Computed with CHGNet 0.3.0+D3(BJ) (the chgnet package): density and volume per atom for 15 crystals that contain nitrogen. Mean atomic mass comes straight from the formula, not from the calculations.

| crystal | structure | mean atomic mass (u) | density (g/cm³) | volume per atom (Å³) |
|---|---|---|---|---|
| ZrBrN | Pmmn | 61.7 | 4.766 | 21.50 |
| YAl2In2N5 | Cm | 44.3 | 5.326 | 13.80 |
| MgGe2PbN4 | Cm | 54.1 | 6.606 | 13.60 |
| Sc2GaN3 | P3m1 | 33.6 | 4.187 | 13.33 |
| InAlN2 | P3m1 | 42.5 | 5.425 | 12.99 |
| Ta3N5 | Cmcm | 76.6 | 9.939 | 12.80 |
| GaN | wurtzite | 41.9 | 6.059 | 11.47 |
| NbN | I4_1md | 53.5 | 8.169 | 10.87 |
| MgSiN2 | Pna2_1 | 20.1 | 3.163 | 10.55 |
| CuH4C5SN3 | P2_1 | 14.4 | 2.268 | 10.55 |
| InAlN2 | R-3m | 42.5 | 6.699 | 10.52 |
| Sc2AlN3 | Immm | 26.5 | 4.329 | 10.16 |
| ScAlN2 | R-3m | 25.0 | 4.320 | 9.61 |
| GaAl3N4 | Pm-3m | 25.8 | 5.006 | 8.57 |
| BN | wurtzite | 12.4 | 3.504 | 5.88 |

Ta3N5 tops the table in density with 9.939 g/cm³, while CuH4C5SN3 sits at the bottom with 2.268 g/cm³. Where the mean atomic mass is higher, the density is mostly higher as well. ZrBrN breaks the pattern relative to InAlN2 (R-3m), with a higher mean atomic mass (61.7 u vs 42.5 u) but a lower density (4.766 g/cm³ vs 6.699 g/cm³). Density is mean atomic mass over volume per atom. The volume per atom is 21.50 Å³ for ZrBrN and 10.52 Å³ for InAlN2 (R-3m), and that difference is large enough to make ZrBrN less dense despite its heavier atoms.